The table lists the bulk modulus, heat capacity at 300 K and elastic constant C44 of 14 elemental crystals. All values were calculated with PET-OMAD-S in UPET.

```
crystal	structure	bulk modulus (GPa)	isobaric heat capacity at 300 K (J/(K·mol of atoms))	C44 (GPa)
Bi	R-3m	34.24	25	16.8
Cr	bcc	246.79	22	71.2
Si	I4_1/amd	111.57	23	56.5
Au	P6_3/mmc	161.81	26	18.0
C	diamond	424.02	7	523.4
Os	hcp	383.96	24	212.4
Cu	fcc	152.10	24	83.8
Fe	fcc	300.32	23	243.5
Rh	fcc	274.90	24	200.7
Ag	fcc	112.62	25	53.4
Pd	fcc	205.89	25	65.6
Y	fcc	36.62	25	30.4
Si	diamond	87.83	20	62.4
Ba	fcc	6.69	25	9.8
```

The table shows a link between the two properties. A higher elastic constant C44 mostly comes with a higher bulk modulus. The tendency fails for Si (diamond) and Au. Of the two, Si (diamond) has the higher elastic constant C44, with 62.4 GPa against 18.0 GPa. But the bulk modulus of Si (diamond) is lower: 87.83 GPa against 161.81 GPa. The bulk modulus of C is 424.02 GPa, the highest in the table. The bulk modulus of Ba is 6.69 GPa, the lowest.